The table below lists the band gaps of 8 crystals of three elements, as calculated with LDA in GPAW. Structural relaxation was carried out earlier with PBEsol, and the relaxed structures served as input for these calculations. No calculation is needed for the mean atomic mass, since it follows from the formula alone. The band gaps obtained here with LDA are usually below those found by measurement.

```
crystal            mean atomic mass (u)  band gap (eV)
Na2ZnSe2 (Ibam)                   53.86            1.7
NaClO4 (P4_2/nmc)                 20.41            4.9
RbInS2 (I-42d)                    66.10            1.7
Al5GaP6 (P31m)                    32.54            1.6
Sn3TeSe2 (Immm)                  106.95            0.0
Cu3AuGe4 (P2/m)                   84.77            0.0
HfWO5 (Pmc2_1)                    63.19            0.6
Cs2SnI6 (Fm-3m)                  127.33            0.0
```

The two properties tend to move in opposite directions: where the mean atomic mass is higher, the band gap is usually smaller. Not every pair fits the tendency. The mean atomic mass of RbInS2 (66.10 u) is higher than that of Al5GaP6 (32.54 u), but the band gap of RbInS2, 1.7 eV, is larger than the 1.6 eV found for Al5GaP6.